For 9 point defects in crystals that contain hafnium I computed distance to the site's neighbours and change in volume per atom at the PET-MAD-S 1.6 level in UPET. The table gives the values.

```
crystal  crystal structure                      defect  mean distance to neighbours (Å)  change in volume (%)
BaHfCCl                R3m                      25% Sr                             2.81                 −1.05
HfTiSi4               Amm2                      25% Ga                             2.68                  2.40
HfTiSi2               R-3m  Nb-doped, cell of 32 atoms                             2.56                  0.20
Hf2SnC            P6_3/mmc                     6.25% Y                             2.46                  1.70
Hf2TiC3             I4/mmm   B-doped, cell of 30 atoms                             2.33                  0.74
HfTiCN                 R3m                     14.3% O                             2.30                  0.25
HfWCN                 P3m1   B-doped, cell of 36 atoms                             2.28                  0.55
HfTi3N4               Cmmm                     12.5% O                             2.26                  0.44
HfTi2C3              P-3m1                     12.5% W                             2.18                 −0.45
```

In this table, knowing the distance to the site's neighbours of a crystal tells me little about its change in volume per atom. I find the largest distance to the site's neighbours for BaHfCCl with 25% Sr (2.81 Å) and the smallest for HfTi2C3 with 12.5% W (2.18 Å).